Using GPAW with PBE+D3, the minimum direct gaps were calculated for 12 crystals of four elements, and the results are collected below. All calculations start from geometries previously relaxed with r2SCAN. The mean atomic mass is not a calculated result but follows directly from the chemical formula.

| crystal | structure | mean atomic mass (u) | minimum direct gap (eV) |
|---|---|---|---|
| NaCuH2S2 | Pccm | 25.4 | 1.67 |
| Na3SbSeS3 | R3m | 45.7 | 1.78 |
| Zn2CdHg2S5 | Imm2 | 80.5 | 0.65 |
| Al8In2Sb5P5 | Cm | 60.5 | 0.53 |
| LaLuAl2O6 | R32 | 46.4 | 4.87 |
| AlIn2AsP2 | Cm | 65.6 | 0.92 |
| Zn2CdHgS4 | P3m1 | 71.5 | 0.71 |
| BeCdSn2P4 | I-4 | 60.3 | 0.86 |
| Si2GeSnO8 | Immm | 31.3 | 2.60 |
| Mg2SiGeO6 | Cc | 24.5 | 3.91 |
| CsSnI2Br | P4/mmm | 117.1 | 0.33 |
| Al2GaSb2As | Imm2 | 73.7 | 0.58 |

In general, the minimum direct gap is smaller where the mean atomic mass is higher, although the trend is not strict. The tendency does not hold for LaLuAl2O6 compared with NaCuH2S2. Although the mean atomic mass of LaLuAl2O6 is higher, 46.4 u as opposed to 25.4 u, its minimum direct gap of 4.87 eV is larger than the 1.67 eV of NaCuH2S2. A close agreement in mean atomic mass between Na3SbSeS3 (45.7 u) and LaLuAl2O6 (46.4 u) is not reflected in their minimum direct gap, which is 1.78 eV for Na3SbSeS3 and 4.87 eV for LaLuAl2O6.